Elastic constant C12, volume per atom and Young's modulus of crystals of two elements

Below you find the elastic constant C12, volume per atom and Young's modulus of 8 crystals of two elements. None of these values were measured. They were calculated with SevenNet-l3i5 in SevenNet 0.13.0.

```
crystal             C12 (GPa)  volume per atom (Å³)  Young's modulus (GPa)
Co2O3 (R-3c)            464.5                   9.1                    157
TaCo3 (Cu3Au type)      205.2                  12.1                    203
PdPt5 (P-6m2)           196.5                  15.7                    161
Co5Pd (P-6m2)           181.2                  11.8                    189
Fe7Cu (Fm-3m)           101.7                  11.9                     91
LuH2 (fluorite)          62.7                  10.6                     98
Ta3S4 (P6_3/m)           45.0                  19.2                    125
LaSe (rock salt)         21.7                  28.4                     76
```

Now compare the Young's modulus with the elastic constant C12. Crystals with a higher Young's modulus mostly have a higher elastic constant C12 as well. This is a tendency, not a strict rule. Not every crystal follows this trend. Compare Co5Pd with Co2O3. Co5Pd has the higher Young's modulus of the two, 189 GPa against 157 GPa. Yet its elastic constant C12 is lower, 181.2 GPa against 464.5 GPa.

Now split the table into two groups. 3 crystals contain cobalt. Their mean Young's modulus is 183 GPa. The remaining crystals have a mean Young's modulus of 110 GPa. The Young's modulus is highest for TaCo3. Its value is 203 GPa. The Young's modulus is lowest for LaSe. Its value is 76 GPa.